The table lists minimum direct gaps for 11 crystals that contain oxygen, calculated with LMBJ in VASP. Structures were relaxed beforehand with HSE06. The mean atomic mass column comes from the formula, not from the calculations.

```
crystal	structure	minimum direct gap (eV)	mean atomic mass (u)
BaSrPb2O6	Imm2	0.7	74
SrSnO3	I4/mcm	3.7	51
SrSnO3	Imma	3.7	51
HfTiO4	I4_1md	3.7	48
PbTiO3	P4mm	3.7	61
KTaO3	cubic perovskite	4.4	54
BaSrZr2O6	Imm2	4.6	50
BaSrHf2O6	Imm2	5.5	68
SrWO4	I4_1/a	5.7	56
HfO2	P2_1/c	6.0	70
SiO2	P6_3/mmc	9.2	20
```

SiO2 has the largest minimum direct gap at 9.2 eV. BaSrPb2O6 has the smallest minimum direct gap at 0.7 eV. Sorting by minimum direct gap gives no clear trend in mean atomic mass.